For this sheet I ran SevenNet-l3i5+D3(BJ) calculations in SevenNet 0.13.0 on 8 crystals with the rock-salt structure. The table gives the resulting lattice parameters a. The column of mean atomic mass needs no calculation, since the formula determines it.

```
crystal  a (Å)  mean atomic mass (u)
RbBr      6.88                 82.69
SrTe      6.62                107.61
SrSe      6.22                 83.30
SrS       5.99                 59.84
CaSe      5.88                 59.52
BaO       5.57                 76.66
SrO       5.16                 51.81
NaF       4.62                 20.99
```

Among these crystals, the lattice parameter a of RbBr is largest, at 6.88 Å, while that of NaF is smallest, at 4.62 Å. Crystals with a higher mean atomic mass mostly have a larger lattice parameter a as well. I note an exception in SrTe and RbBr: SrTe has the higher mean atomic mass (107.61 u, against 82.69 u for RbBr), while its lattice parameter a of 6.62 Å is smaller than the 6.88 Å of RbBr. Down the group, the lattice parameter a grows at every step: SrO 5.16 Å, SrS 5.99 Å, SrSe 6.22 Å, SrTe 6.62 Å.